## Calculated density of states near the Fermi level and volume per atom of crystals that contain aluminium

For 8 crystals that contain aluminium, the density of states near the Fermi level and volume per atom were calculated with PBE using GPAW 26.7.0, and the results are collected below. Unlike the calculated columns, the mean atomic mass comes from the formula.

```
crystal,structure,mean atomic mass (u),DOS within 0.2 eV of the Fermi level (states/eV per atom),volume per atom (Å³)
AlCo4Si,P-6m2,48.47,1.55,11.179
Ti2AlAg,P4/mmm,57.65,1.11,16.634
NbAlNiCu,P4mm,60.53,0.79,13.678
Sr2AlIn2Pb,P3m1,106.51,0.54,30.785
AlNiCu,half-Heusler,49.74,0.51,14.511
Al3Co2Ag2,Cm,59.22,0.50,14.763
Al3Ni2Cu3,P-6m2,48.62,0.49,13.347
AlNi2Si,P4/mmm,43.11,0.28,11.588
```

Of all entries, Sr2AlIn2Pb has the largest volume per atom, at 30.785 Å³, and AlCo4Si the smallest volume per atom, at 11.179 Å³. Crystals with a higher mean atomic mass tend to have a larger volume per atom as well. The trend does not hold for NbAlNiCu and Ti2AlAg, among others: NbAlNiCu has the higher mean atomic mass of the two (60.53 u against 57.65 u) but a smaller volume per atom (13.678 Å³ against 16.634 Å³).